Computed elastic constant C33, elastic constant C12 and volume per atom for a set of crystals of space group P-3m1

The table lists the elastic constant C33, elastic constant C12 and volume per atom of 16 crystals of space group P-3m1. We calculate all values with SevenNet-0 in SevenNet.

<table>
<tr><th>crystal</th><th>C33 (GPa)</th><th>C12 (GPa)</th><th>volume per atom (Å³)</th></tr>
<tr><td>Sc2BN3</td><td>549.63</td><td>569</td><td>8.87</td></tr>
<tr><td>Ti2CrWN4</td><td>587.30</td><td>386</td><td>9.63</td></tr>
<tr><td>TiNb2C3</td><td>403.14</td><td>185</td><td>11.04</td></tr>
<tr><td>Fe2Ni9Pt</td><td>317.22</td><td>172</td><td>11.35</td></tr>
<tr><td>Hf3Mo3C2N4</td><td>555.10</td><td>159</td><td>11.40</td></tr>
<tr><td>Ni3IrSi2</td><td>306.84</td><td>262</td><td>11.71</td></tr>
<tr><td>Co2NiRu3</td><td>352.12</td><td>218</td><td>12.11</td></tr>
<tr><td>LaSc2AlO6</td><td>220.35</td><td>186</td><td>13.34</td></tr>
<tr><td>LaSc2TiO6</td><td>149.05</td><td>136</td><td>13.54</td></tr>
<tr><td>Li2PtC2</td><td>489.47</td><td>29</td><td>14.30</td></tr>
<tr><td>YBiO3</td><td>145.34</td><td>129</td><td>14.81</td></tr>
<tr><td>K2LiFeF6</td><td>74.71</td><td>17</td><td>15.08</td></tr>
<tr><td>Ca2PbF6</td><td>109.53</td><td>52</td><td>15.17</td></tr>
<tr><td>Cs2LiFeF6</td><td>61.19</td><td>16</td><td>18.33</td></tr>
<tr><td>NiPdSn2</td><td>158.30</td><td>99</td><td>19.26</td></tr>
<tr><td>Au5PdSn6</td><td>95.30</td><td>66</td><td>23.38</td></tr>
</table>

The volume per atom and the elastic constant C33 run in opposite directions: where the volume per atom is larger, the elastic constant C33 is usually lower. Compared with Ni3IrSi2, Li2PtC2 has a larger volume per atom (14.30 Å³ against 11.71 Å³), yet a higher elastic constant C33 (489.47 GPa against 306.84 GPa), contrary to the trend. The highest elastic constant C33 belongs to Ti2CrWN4 (587.30 GPa) and the lowest elastic constant C33 to Cs2LiFeF6 (61.19 GPa). With almost equal volume per atom, 11.35 Å³ for Fe2Ni9Pt and 11.40 Å³ for Hf3Mo3C2N4, the two crystals still differ clearly in elastic constant C33: 317.22 GPa against 555.10 GPa. For the 3 entries that contain nitrogen, the average elastic constant C33 comes to 564.01 GPa, while the remaining entries average 221.74 GPa.

These results say nothing about whether all the crystals can be made, and several of them are so far only hypothetical.